# Results for crystals of space group P6/mmm: mean nearest-neighbour distance and density

The table below lists the mean nearest-neighbour distance and density of 8 crystals of space group P6/mmm, calculated with vdW-DF-C09 in SIESTA. The mean atomic mass column is taken from the formula rather than from the calculations.

```
crystal,mean atomic mass (u),mean nearest-neighbour distance (Å),density (g/cm³)
BaSi2,64,2.7572,4.3
LaPd5,112,2.7315,10.4
LaIr5,183,2.7098,17.4
YGa2,76,2.6621,6.2
LaCu5,76,2.5739,8.3
NbB2,38,2.0080,6.9
AlB2,16,1.9604,3.1
WO3,58,1.9085,6.4
```

BaSi2 tops the table for mean nearest-neighbour distance with 2.7572 Å, while WO3 comes last with 1.9085 Å. Sorting the table by mean nearest-neighbour distance shows the mean atomic mass generally increasing as well, with some exceptions. For BaSi2 and LaIr5 the pattern is reversed: BaSi2 has the larger mean nearest-neighbour distance (2.7572 Å vs 2.7098 Å) but the lower mean atomic mass (64 u vs 183 u). For LaPd5, the mean nearest-neighbour distance is 2.7315 Å and the mean atomic mass 112 u. For LaIr5, the figures are 2.7098 Å and 183 u, so a similar mean nearest-neighbour distance comes with a clearly different mean atomic mass.